**A comparison of bulk modulus, mean nearest-neighbour distance and formation energy across crystals that contain zirconium**

Listed below are the bulk modulus, mean nearest-neighbour distance and formation energy of 20 crystals that contain zirconium, each of them calculated at the SevenNet-l3i5 level with SevenNet 0.13.0.

```
crystal         structure  bulk modulus (GPa)  mean nearest-neighbour distance (Å)  formation energy (eV/atom)
Li4ZrTiO6              C2              108.74                               2.0313                       -2.66
Zr2HfAl3Ni3          Amm2              140.80                               2.5764                       -0.67
ZrNiSi2            Pmn2_1              132.79                               2.4713                       -0.65
ZrHfTi2S8              P2               75.52                               2.4225                       -1.29
Zr2Nb2ReW            C2/m              193.36                               2.8822                       -0.17
BaSrZr2O6           Fm-3m              151.19                               2.2885                       -3.21
Ba3ZrSnPbO9          Amm2              130.46                               2.2754                       -2.37
CaZrNi2Sb2            R3m               85.73                               2.6498                       -0.74
ZrNiP               P-62m              175.95                               2.4676                       -1.10
ZrHf2TiN4            P4mm              260.45                               2.1974                       -1.74
Zr4TiO10             R-3m              234.89                               2.1688                       -3.16
ZrNbPb2O6             R3m              123.66                               2.1434                       -2.16
Zr2HfSiO8            Cmmm              213.49                               1.9391                       -3.08
LuZrAu2Pt2             Cm              142.41                               2.8340                       -0.97
SrZrSnPbO6             Pm              126.12                               2.1681                       -2.30
ZrHfCo2Ni2Si4        C2/m              191.23                               2.3742                       -0.80
ZrPt3          Cu3Au type              221.34                               2.8673                       -1.02
Zr2HfSnO8             P-1              196.32                               2.0995                       -2.93
Ba3ZrSn2O9          P-3m1              145.38                               2.2676                       -2.55
CaZrO3               P4mm               91.38                               2.1072                       -3.13
```

Looking across the table, the mean nearest-neighbour distance is mostly larger where the formation energy is higher, even if this does not hold for every pair of crystals. The comparison between ZrNbPb2O6 and BaSrZr2O6 does not fit this picture. The formation energy of ZrNbPb2O6 is -2.16 eV/atom, higher than the -3.21 eV/atom of BaSrZr2O6, but the mean nearest-neighbour distance of ZrNbPb2O6 is smaller, at 2.1434 Å compared with 2.2885 Å. The highest formation energy in the table is found for Zr2Nb2ReW, namely -0.17 eV/atom, and the lowest for BaSrZr2O6, namely -3.21 eV/atom. The 10 crystals that contain oxygen have a mean formation energy of -2.75 eV/atom, while the remaining ones have a mean of -0.92 eV/atom.